### Density and band gap for a set of crystals with the zinc-blende structure

For 20 crystals with the zinc-blende structure, the density and band gap given here were calculated with AM05, using Quantum ESPRESSO.

```
crystal  density (g/cm³)  band gap (eV)
SiSn                 4.5           0.48
InAs                 5.5           0.00
InP                  4.7           0.58
AlSb                 4.2           1.23
AlAs                 3.7           1.41
MgO                  2.8           3.52
GeSn                 5.6           0.00
CdO                  6.5           0.00
InBi                 7.0           0.00
GaN                  6.1           1.69
AlP                  2.3           1.50
ZnTe                 5.7           1.29
InN                  6.9           0.00
SiGe                 3.9           0.53
BP                   3.0           1.10
HgSe                 8.0           0.00
SiC                  3.2           1.21
HgS                  7.5           0.00
ZnO                  5.7           0.63
GaP                  4.1           1.53
```

At the upper end of the density values stands HgSe, with 8.0 g/cm³. At the lower end stands AlP, with 2.3 g/cm³. For most pairs of crystals in the table, the one with the larger band gap has the lower density. An exception is GaN compared with SiGe: its band gap is larger, 1.69 eV against 0.53 eV, yet its density, 6.1 g/cm³, is higher than the 3.9 g/cm³ of SiGe. Separating the 3 crystals that contain aluminium from the others gives mean density values of 3.4 g/cm³ and 5.3 g/cm³ respectively. Calculations with AM05 typically yield band gaps below the measured ones.